## Table of mean nearest-neighbour distance, density and minimum direct gap for crystals that contain indium

The table lists the mean nearest-neighbour distance, density and minimum direct gap of 9 crystals that contain indium, calculated with r2SCAN in VASP 6.6.1. The mean atomic mass is not a calculated result but follows directly from the formula.

```
crystal              mean nearest-neighbour distance (Å)  mean atomic mass (u)  density (g/cm³)  minimum direct gap (eV)
In7As6P (R3m)                                     2.6250                 91.73             5.42                     0.17
AlIn5P6 (Cm)                                      2.4891                 65.58             4.40                     1.39
Al3InP4 (Pm)                                      2.3836                 39.96             3.06                     2.10
Al2In4B2Sb3As5 (C2)                               2.3795                 79.67             5.28                     0.16
Sc2Ga3InN6 (P-3m1)                                2.1778                 41.50             6.48                     2.19
ScInN2 (Pmc2_1)                                   2.1193                 46.95             5.19                     2.57
YGaIn4N6 (Cm)                                     2.0788                 58.50             6.37                     0.99
AlInO3 (Imma)                                     1.9371                 37.96             6.34                     2.58
InBN2 (P-4m2)                                     1.7846                 38.41             6.36                     1.12
```

In7As6P has the largest mean nearest-neighbour distance in the table, at 2.6250 Å, while InBN2 has the smallest, at 1.7846 Å. Crystals with a higher mean atomic mass generally have a larger mean nearest-neighbour distance as well, though not without exception. Compare YGaIn4N6 and Al3InP4: the mean atomic mass is higher for YGaIn4N6 (58.50 u as opposed to 39.96 u), yet the mean nearest-neighbour distance of YGaIn4N6 is smaller, at 2.0788 Å against 2.3836 Å.